**Table of band gaps for crystals of space group Cm that contain selenium**

This table holds calculated values for 11 crystals of space group Cm that contain selenium. It gives their band gaps. PBE+D3(BJ) in GPAW was used. The crystal structures were relaxed beforehand with a different method, PBEsol. The calculations do not give the mean atomic mass. The formula does.

| crystal | mean atomic mass (u) | band gap (eV) |
|---|---|---|
| HgCdSe2 | 118 | 0.0 |
| Hg2SeS | 128 | 0.0 |
| InSb3Te4Se2 | 115 | 0.0 |
| Zn3CdHg2Se6 | 99 | 0.3 |
| MgCd2HgSe4 | 96 | 0.7 |
| AlGaSe3 | 67 | 0.8 |
| Zn10TeSe8S | 72 | 1.0 |
| AlGaIn2Se6 | 80 | 1.0 |
| MgZnCd2Se4 | 79 | 1.1 |
| Zn6TeSe3S2 | 68 | 1.2 |
| Zn3Cd3SeS5 | 64 | 1.3 |

Among the crystals, 4 contain mercury. On average, their band gap is 0.2 eV. The remaining crystals average 0.9 eV. Crystals with a higher mean atomic mass mostly have a smaller band gap. The tendency does not hold for MgZnCd2Se4 and AlGaSe3. The mean atomic mass of MgZnCd2Se4 is higher (79 u, against 67 u for AlGaSe3). Its band gap is larger (1.1 eV, against 0.8 eV).